# Calculated minimum optical phonon frequency, maximum zone-centre phonon frequency without LO shift, volume per atom and formation energy for crystals of space group I4/mmm

UPET was used to calculate minimum optical phonon frequency, maximum zone-centre phonon frequency without LO shift, volume per atom and formation energy at the PET-MAD-S 1.6 level for 12 crystals of space group I4/mmm, and the table reports the values obtained.

```
crystal,min. optical phonon at Γ (cm⁻¹),"max. phonon at Γ, no LO shift (cm⁻¹)",volume per atom (Å³),formation energy (eV/atom)
ZrV3N4,-195.3,634.22,9.649,-1.28
Na2Li3F5,-77.7,595.42,9.955,-3.05
ZrNb3N4,-234.9,513.18,11.139,-1.32
Hf4TaN5,50.7,563.63,11.438,-1.73
RuMo2,145.6,248.74,15.126,0.11
Li4AgBr5,36.0,294.26,21.603,-1.58
Hg5Te4S,-31.5,186.97,27.264,-0.05
In5Te3S2,-63.2,197.61,27.279,-0.44
Cd2SnTe3,24.5,119.17,29.489,-0.37
Sn3Te2S,-124.6,129.77,30.069,-0.28
Ta2S5,-90.0,522.92,33.791,-0.62
Ba3Zr2Te7,-37.9,181.43,37.741,-1.50
```

A larger volume per atom is mostly accompanied by a lower maximum zone-centre phonon frequency without LO shift. Compare Ta2S5 (volume per atom 33.791 Å³, maximum zone-centre phonon frequency without LO shift 522.92 cm⁻¹) with Hg5Te4S (volume per atom 27.264 Å³, maximum zone-centre phonon frequency without LO shift 186.97 cm⁻¹). Here the crystal with the larger volume per atom has the higher maximum zone-centre phonon frequency without LO shift. Remark on the phonon table: frequencies below zero stand for imaginary modes, and a structure that has them is not stable in the given form.